The table lists 9 elemental crystals with their basal-plane Drude plasma energy, longitudinal speed of sound and c-axis phonon-limited resistivity at 300 K. We calculate all values with PBEsol in the unnamed code.

```
crystal	structure	basal-plane Drude plasma energy (eV)	longitudinal speed of sound (km/s)	c-axis phonon-limited resistivity at 300 K (μΩ cm)
Ti	P6/mmm	3.28	6.529	50.20
Y	P6_3/mmc	3.42	4.006	42.05
Hf	P6/mmm	4.17	3.801	34.96
In	hcp	9.72	2.544	9.27
Si	I4_1/amd	10.60	7.702	6.95
Au	P6_3/mmc	8.73	3.305	2.96
Al	hcp	12.52	6.332	2.43
Ag	hcp	9.09	3.930	1.90
Ag	P6_3/mmc	8.92	3.930	1.77
```

In this table the c-axis phonon-limited resistivity at 300 K and the longitudinal speed of sound show no clear relation.